Listed here are the substitution energy, gap between filled and empty levels, change in volume per atom and distance to the site's neighbours of 7 copper-doped crystals, each value calculated with r2SCAN+D3(BJ) in the unnamed plane-wave code.

| crystal | crystal structure | defect | substitution energy (eV) | gap between filled and empty levels (eV) | change in volume (%) | mean distance to neighbours (Å) |
|---|---|---|---|---|---|---|
| TiO2 | I4_1/amd | Cu-doped, cell of 54 atoms | 10.54 | 0.443 | -0.299 | 1.92 |
| ZnIn2S4 | P6_3mc | Cu-doped, cell of 42 atoms | 1.97 | 0.000 | -0.455 | 2.31 |
| Mg4CdO5 | I4/m | Cu-doped, cell of 40 atoms | 0.79 | 1.082 | -2.118 | 2.14 |
| MoSe2 | P6_3/mmc | Cu-doped, cell of 24 atoms | 4.63 | 0.000 | 0.807 | 2.52 |
| CdCl2 | P-4m2 | Cu-doped, cell of 24 atoms | 2.19 | 0.800 | -2.497 | 2.25 |
| SnS2 | P6_3mc | Cu-doped, cell of 24 atoms | 2.85 | 0.000 | -2.912 | 2.42 |
| SiSe2 | Ibam | Cu-doped, cell of 36 atoms | 3.11 | 0.169 | -1.447 | 2.32 |

In most pairs of crystals, the one with the larger distance to the site's neighbours has the smaller gap between filled and empty levels. The tendency does not hold for Cu-doped Mg4CdO5 and Cu-doped TiO2. The distance to the site's neighbours of Cu-doped Mg4CdO5 is larger (2.14 Å against 1.92 Å), but its gap between filled and empty levels (1.082 eV) is larger than that of Cu-doped TiO2 (0.443 eV).

I consider only neutral defects, with energies given for atoms exchanged with the pure elements.